**Ionisation energy, electron affinity and band gap across a set of films with (11-20) faces that contain arsenic**

We start from 7 films with (11-20) faces that contain arsenic. For each of them the table gives the ionisation energy, electron affinity and band gap, calculated at the RPBE level with VASP. The crystal structures had been relaxed with PBEsol before these calculations.

| crystal | crystal structure | film | ionisation energy (eV) | electron affinity (eV) | band gap (eV) |
|---|---|---|---|---|---|
| Al2InAsP2(11-20) | P3m1 | 6.0 Å | 5.342 | 4.809 | 0.533 |
| AlBSbAs(11-20) | R3m | 3.8 Å | 5.186 | 3.900 | 1.287 |
| CdSnAs2(11-20) | R-3m | 4.0 Å | 4.952 | 3.737 | 1.214 |
| AlGaAsN(11-20) | P3m1 | 7.1 Å | 4.886 | 4.269 | 0.618 |
| Ga2SbAs(11-20) | R3m | 8.3 Å | 4.625 | 3.801 | 0.825 |
| Al2AsP(11-20) | R3m | 5.9 Å | 5.373 | 5.027 | 0.346 |
| GaBAs2(11-20) | R3m | 3.7 Å | 5.372 | 3.958 | 1.414 |

Crystals with a larger electron affinity mostly have a smaller band gap, although this is a tendency rather than a strict rule. The tendency does not hold for GaBAs2(11-20) and CdSnAs2(11-20). The electron affinity of GaBAs2(11-20) is larger, 3.958 eV against 3.737 eV, but its band gap, 1.414 eV, is larger than that of CdSnAs2(11-20), 1.214 eV.

Split the table into the 4 crystals that contain aluminium and the rest. The mean band gap is 0.696 eV in the first group and 1.151 eV in the second. The band gap ranges from 0.346 eV for Al2AsP(11-20) to 1.414 eV for GaBAs2(11-20).